This table holds density, lattice parameter a, Young's modulus and Debye temperature of 11 crystals of the CsCl type. None of it is measured. I calculated everything with SevenNet-l3i5 in SevenNet 0.13.0.

| crystal | density (g/cm³) | a (Å) | Young's modulus (GPa) | elastic Debye temperature (K) |
|---|---|---|---|---|
| SrTl | 6.96 | 4.1139 | 22.92 | 113.1 |
| SrMg | 2.53 | 4.1905 | 26.00 | 198.6 |
| SrCd | 4.89 | 4.0793 | 35.62 | 174.8 |
| ScCd | 5.85 | 3.5474 | 48.17 | 206.7 |
| ScAg | 6.22 | 3.4417 | 52.77 | 215.9 |
| LuAu | 14.00 | 3.5334 | 59.23 | 147.8 |
| FeCo | 8.30 | 2.8424 | 91.58 | 305.8 |
| ScRu | 7.30 | 3.2145 | 113.77 | 314.0 |
| AlNi | 5.92 | 2.8863 | 124.19 | 405.3 |
| TiMo | 7.53 | 3.1657 | 131.34 | 335.1 |
| TiRu | 8.43 | 3.0842 | 185.13 | 388.0 |

The Debye temperature and the Young's modulus tend to rise together in this table. Compare SrMg and LuAu. The Debye temperature of SrMg is higher (198.6 K against 147.8 K), but its Young's modulus, 26.00 GPa, is lower than that of LuAu, 59.23 GPa. The 3 crystals that contain strontium have a mean Debye temperature of 162.2 K. The others average 289.8 K. AlNi has the highest Debye temperature in the table, 405.3 K. SrTl has the lowest, 113.1 K.